### A survey of minimum direct gap and surface energy in films with (11-20) faces

The 15 films with (11-20) faces in the table below are compared by their minimum direct gap and surface energy. Every entry is a calculated value, obtained with PBE as implemented in ABINIT.

\begin{tabular}{lrrrr}
\hline
crystal & crystal structure & film & minimum direct gap (eV) & surface energy (J/m²) \\
\hline
GaAlP2(11-20) & P3m1 & 3.9 Å & 2.2 & 0.614 \\
MgAlGaO4(11-20) & R3m & 7.9 Å & 2.4 & 0.880 \\
Bi(11-20) & R-3m & 6.9 Å & 0.4 & 0.379 \\
Zn3Se2S(11-20) & P3m1 & 6.0 Å & 2.1 & 0.356 \\
ScAl2P3(11-20) & P-6m2 & 3.6 Å & 0.6 & 0.590 \\
SiSnC2(11-20) & R3m & 10.0 Å & 0.6 & 1.766 \\
Al2CO(11-20) & P-6m2 & 8.7 Å & 2.4 & 1.206 \\
AlGaPN(11-20) & R3m & 7.1 Å & 1.0 & 0.506 \\
Al5Sb2P3(11-20) & R3m & 8.2 Å & 1.2 & 0.571 \\
Al2O3(11-20) & R-3 & 4.8 Å & 3.5 & 1.389 \\
KCaCO3F(11-20) & P-6m2 & 7.7 Å & 3.8 & 0.433 \\
Cs3HBr2(11-20) & P-6m2 & 9.8 Å & 2.5 & 0.125 \\
AlH3(11-20) & R-3c & 9.0 Å & 2.3 & 0.574 \\
Li4SeS(11-20) & R-3m & 8.3 Å & 3.3 & 0.442 \\
BaSnF6(11-20) & R-3 & 7.6 Å & 5.3 & 0.146 \\
\hline
\end{tabular}

Of all the entries, SiSnC2(11-20) shows the highest surface energy and Cs3HBr2(11-20) the lowest: 1.766 J/m² against 0.125 J/m². Within this set, surface energy and minimum direct gap vary without an evident link. A mean surface energy of 1.135 J/m² is found for the 3 entries that contain carbon, compared with 0.548 J/m² for the rest.